Calculated values only: effective hole mass, effective electron mass and band gap of 10 crystals of space group Pm, obtained with GPAW 26.7.0 at the r2SCAN level. Geometries come from an earlier relaxation with PBEsol. Unlike the other columns, the mean atomic mass needs no calculation, only the formula.

| crystal | hole mass (mₑ) | electron mass (mₑ) | mean atomic mass (u) | band gap (eV) |
|---|---|---|---|---|
| MgCd3Te2Se2 | 0.34 | 0.127 | 96.8 | 1.0 |
| AlGa2InSb4 | 0.10 | 0.045 | 96.0 | 0.7 |
| Cd4SeS3 | 0.37 | 0.142 | 78.1 | 1.4 |
| Al4GaIn5As6P4 | 0.22 | 0.099 | 66.3 | 1.1 |
| Al2GaIn2As3P2 | 0.23 | 0.100 | 64.0 | 1.3 |
| Al2Ga2InAs3P2 | 0.25 | 0.122 | 59.5 | 1.3 |
| Zn4SeS3 | 0.43 | 0.187 | 54.6 | 2.5 |
| Ga5In3N8 | 0.35 | 0.126 | 50.3 | 1.2 |
| LaYH2O4 | 2.21 | 0.613 | 36.7 | 4.5 |
| Sc2GaBN4 | 1.09 | 0.827 | 28.3 | 2.3 |

A larger effective hole mass tends to come with a larger effective electron mass in this set. Not every pair fits. Ga5In3N8 has 0.35 mₑ for the effective hole mass and MgCd3Te2Se2 has 0.34 mₑ, but the effective electron mass of Ga5In3N8 (0.126 mₑ) is smaller than that of MgCd3Te2Se2 (0.127 mₑ). Averaged over the 5 crystals that contain indium, the effective electron mass is 0.098 mₑ, against 0.379 mₑ for the rest.